Crystals of three elements: density and volume per atom

For 11 crystals of three elements, the table gives density and volume per atom. The values come from MACE-MPA-0 calculations that I run in MACE 0.3.16. The column with the mean atomic mass needs no calculation beyond the formula.

```
crystal             density (g/cm³)  volume per atom (Å³)  mean atomic mass (u)
RbFeCl3 (P6_3/mmc)            3.116                 26.39                    50
GaPO4 (P3_121)                3.310                 13.77                    27
TiVSi4 (Amm2)                 4.332                 13.49                    35
Zn5FeO6 (Cm)                  5.273                 12.56                    40
Si2Ge3Pb (P3m1)               5.384                 24.74                    80
Y3InO6 (R3)                   5.447                 14.56                    48
BaCu2As2 (I4/mmm)             6.482                 21.22                    83
Mn3Cu3Sn2 (P-6m2)             8.185                 15.03                    74
HgSnN2 (R3m)                  8.483                 17.00                    87
Hg2BiBr (P3m1)                8.511                 33.66                   173
Ag2AuSn (Pm)                 11.296                 19.53                   133
```

RbFeCl3 has the lowest density, 3.116 g/cm³, and Ag2AuSn the highest, 11.296 g/cm³. Crystals with a higher density mostly have a higher mean atomic mass as well, though not without exception.

Compare TiVSi4 with RbFeCl3. The density is 4.332 g/cm³ for TiVSi4 and 3.116 g/cm³ for RbFeCl3. The mean atomic mass is 35 u and 50 u. So TiVSi4 has the higher density and yet the lower mean atomic mass. The atoms of RbFeCl3 are heavier, yet it is less dense than TiVSi4. The reason is that they take up more room, 26.39 Å³ per atom against 13.49 Å³, and density is the mean atomic mass divided by the volume per atom. The crystals that contain tin (3 of them) have a mean density of 9.321 g/cm³, the others one of 5.232 g/cm³. The density hardly separates HgSnN2 (8.483 g/cm³) from Hg2BiBr (8.511 g/cm³), while the mean atomic mass does: 87 u for HgSnN2, 173 u for Hg2BiBr.